## Results for crystals that contain oxygen: median optical transition energy, onset of strong absorption and refractive index at 193 nm

The 7 crystals that contain oxygen in the following table were each treated with rev-vdW-DF2 in VASP, and the table shows the calculated median optical transition energy, onset of strong absorption and refractive index at 193 nm.

```
crystal        median optical transition energy (eV)  onset of absorption above 10 per μm (eV)  refractive index at 193 nm
SiPb5O8 (P-1)                                    4.8                                       2.4                        1.72
Sn2O3 (R-3)                                      5.6                                       2.8                        1.85
MoO3 (P2_1/m)                                    5.2                                       2.9                        1.83
Ge3SnO6 (R3)                                     6.8                                       3.3                        2.00
Ge2O3 (R-3)                                      7.1                                       3.5                        1.91
PdGeO3 (C2/m)                                    5.1                                       3.6                        1.62
CO2 (Cmce)                                       8.9                                       7.7                        1.93
```

The refractive index at 193 nm ranges from 1.62 for PdGeO3 to 2.00 for Ge3SnO6. As the refractive index at 193 nm becomes higher, the median optical transition energy mostly becomes higher too, with some exceptions. Compare SiPb5O8 with PdGeO3: SiPb5O8 has the higher refractive index at 193 nm (1.72 against 1.62) but the lower median optical transition energy (4.8 eV against 5.1 eV).